# Summary: mean nearest-neighbour distance and elastic constant C12 of crystals of space group P6_3/mmc that contain germanium

For 7 crystals of space group P6_3/mmc that contain germanium I computed the mean nearest-neighbour distance and elastic constant C12 with PET-OMAD-S in UPET. The table gives the results.

| crystal | mean nearest-neighbour distance (Å) | C12 (GPa) |
|---|---|---|
| Sc2Ge | 2.79 | 78.31 |
| LaSiGe | 2.71 | 72.06 |
| Li9Ge4 | 2.57 | 29.03 |
| Ti3SiGe2 | 2.54 | 86.15 |
| InGeB | 2.45 | 82.67 |
| SiGe | 2.37 | 53.10 |
| SiGe3C2 | 2.23 | 60.42 |

Knowing the elastic constant C12 of a crystal here says little about its mean nearest-neighbour distance.